**Point defects in crystals that contain selenium: calculated maximum shift of a host atom and maximum gap near the Fermi level**

Calculated maximum shift of a host atom and maximum gap near the Fermi level are given below for 7 point defects in crystals that contain selenium. All values were obtained with r2SCAN+D3(BJ) using GPAW.

```
crystal	crystal structure	defect	max. shift of a host atom (Å)	max. gap near the Fermi level (eV)
Ga2TeSe	P6_3mc	Te vacancy, cell of 31 atoms	0.249	0.2
Bi3SbTe4Se2	R3m	Se vacancy (site 1 of 2), cell of 29 atoms	0.211	0.3
In4Se3S	P3m1	S vacancy, cell of 31 atoms	0.226	0.6
HfPtSe2S2	Pm	Pt-on-Hf antisite, cell of 24 atoms	0.253	0.8
ZrHfSe2S2	Pm	H interstitial, cell of 25 atoms	0.146	0.9
W2Se3S	C2/m	Se-on-S antisite, cell of 24 atoms	0.038	1.1
SiSe2	P2_1/c	Se vacancy (site 4 of 4), cell of 23 atoms	0.527	2.4
```

In terms of maximum shift of a host atom, the Se vacancy in SiSe2 comes top with 0.527 Å and the Se-on-S antisite in W2Se3S bottom with 0.038 Å. No clear trend links the maximum shift of a host atom to the maximum gap near the Fermi level among these crystals. The 4 crystals that contain sulfur have a mean maximum shift of a host atom of 0.166 Å. For the remainder the mean is 0.329 Å.